### Maximum shift of a host atom and outward shift of the neighbours for manganese vacancies in crystals that contain sulfur

Calculations with PET-OMat-S in UPET gave the maximum shift of a host atom and outward shift of the neighbours shown here. The set covers 7 manganese vacancies in crystals that contain sulfur.

\begin{tabular}{lrrrr}
\hline
crystal & crystal structure & defect & max. shift of a host atom (Å) & mean outward shift of neighbours (Å) \\
\hline
Rb2MnS2 & Ibam & Mn vacancy, cell of 29 atoms & 0.62 & 0.332 \\
MnSO4 & Cmcm & Mn vacancy, cell of 35 atoms & 0.40 & 0.315 \\
Mn2AsPS6 & – & Mn vacancy, sheet, cell of 29 atoms & 0.27 & 0.205 \\
MnPS3 & – & Mn vacancy, sheet, cell of 29 atoms & 0.15 & 0.105 \\
Mn2SeS & R-3m & Mn vacancy, cell of 27 atoms & 0.12 & 0.100 \\
MnS & R-3m & Mn vacancy, cell of 27 atoms & 0.07 & 0.064 \\
Mn4Se7S & R3 & Mn vacancy (next to 6 Se), cell of 23 atoms & 0.06 & 0.051 \\
\hline
\end{tabular}

Top of the range in maximum shift of a host atom: the Mn vacancy in Rb2MnS2, 0.62 Å. Bottom: the Mn vacancy in Mn4Se7S, 0.06 Å. The maximum shift of a host atom rises with the outward shift of the neighbours in every single step of the sorted table.